Below are the gap between filled and empty levels and defect formation energy of 10 point defects in crystals that contain sulfur. All values come from calculations with PBE in CP2K 2026.2.

| crystal | crystal structure | defect | gap between filled and empty levels (eV) | defect formation energy (eV) |
|---|---|---|---|---|
| Mg2Zn3S5 | R3m | Zn-on-Mg antisite (site 1 of 2), cell of 30 atoms | 2.202 | 1.14 |
| WMoS4 | – | Mo-on-W antisite, sheet, cell of 36 atoms | 1.629 | -0.09 |
| ZnGa4HgS8 | C2 | S vacancy (site 2 of 4), cell of 27 atoms | 1.539 | 2.55 |
| KInS2 | R-3m | In-on-K antisite, cell of 28 atoms | 1.523 | 1.68 |
| La2Se2S | P-6m2 | S-on-Se antisite, cell of 35 atoms | 1.068 | -0.19 |
| W2MoS6 | – | Mo vacancy, sheet, cell of 35 atoms | 0.245 | 6.71 |
| Zn5CdS6 | P3m1 | Li interstitial, cell of 37 atoms | 0.000 | 0.71 |
| Ge4Te3S | Pm | Te-on-Ge antisite (site 4 of 4), cell of 32 atoms | 0.000 | 1.19 |
| CdHgSeS | R3m | Hg-on-Cd antisite, cell of 28 atoms | 0.000 | 0.87 |
| CrAuS2 | R-3m | Au vacancy, cell of 27 atoms | 0.000 | 0.63 |

The defect formation energy ranges from -0.19 eV for the S-on-Se antisite in La2Se2S to 6.71 eV for the Mo vacancy in W2MoS6. Comparing the gap between filled and empty levels with the defect formation energy, no clear pattern appears in these data. Defect energies here are for neutral defects, with atoms exchanged with the pure elements.